The data set covers 9 crystals that contain palladium. For each crystal it gives density of states near the Fermi level and formation energy, calculated with PBE using GPAW.

```
crystal                DOS within 0.2 eV of the Fermi level (states/eV per atom)  formation energy (eV/atom)
K2PdF4 (I4/mmm)                                                             0.24                     −2.0760
PdPtSi (half-Heusler)                                                       0.49                     −0.6610
BePd (CsCl type)                                                            0.42                     −0.5719
Al4NiPd (P4/mmm)                                                            0.46                     −0.4281
Pd3Pt3Si2 (Pmmm)                                                            0.33                     −0.3740
InAuPdPt (Pmm2)                                                             0.29                     −0.3125
Ag2PdSn (Pm)                                                                0.40                     −0.1684
Cu3Ag2PdSn2 (Pm)                                                            0.31                     −0.0572
Ni3Pd (I4/mmm)                                                              1.66                      0.0353
```

The formation energy ranges from −2.0760 eV/atom for K2PdF4 to 0.0353 eV/atom for Ni3Pd. In this table, density of states near the Fermi level and formation energy show no clear relation.